# Numerical experiment: mean nearest-neighbour distance, band gap, density and formation energy of crystals that contain lead

LDA calculations in CP2K 2026.2 supplied the mean nearest-neighbour distance, band gap, density and formation energy of the 8 crystals that contain lead in the following table.

| crystal | mean nearest-neighbour distance (Å) | band gap (eV) | density (g/cm³) | formation energy (eV/atom) |
|---|---|---|---|---|
| Si7PbC8 (Pm) | 1.880 | 1.2 | 4.792 | 0.041 |
| Pb2OF2 (C2/m) | 2.188 | 2.6 | 8.389 | -1.916 |
| CaZr2PbO6 (P4/mmm) | 2.200 | 2.8 | 6.410 | -3.074 |
| Si5Sn2Pb (Cmm2) | 2.454 | 0.0 | 4.988 | 0.194 |
| Cd2SnPb2S5 (R3m) | 2.774 | 0.4 | 6.864 | -0.573 |
| Sn2Pb6TeSe7 (Pm) | 2.975 | 0.0 | 8.212 | -0.456 |
| Pb4TeS3 (Pm-3m) | 2.982 | 0.0 | 8.243 | -0.472 |
| ZnPbBi2 (P4/mmm) | 3.179 | 0.0 | 10.946 | 0.176 |

On the whole, the band gap is smaller where the mean nearest-neighbour distance is larger. CaZr2PbO6 and Si7PbC8 do not fit the pattern. With 2.200 Å, CaZr2PbO6 has a larger mean nearest-neighbour distance than Si7PbC8 with 1.880 Å, yet the band gap of CaZr2PbO6 (2.8 eV) is larger than that of Si7PbC8 (1.2 eV). Averaged over the 3 crystals that contain tin, the band gap is 0.1 eV, against 1.3 eV for the others.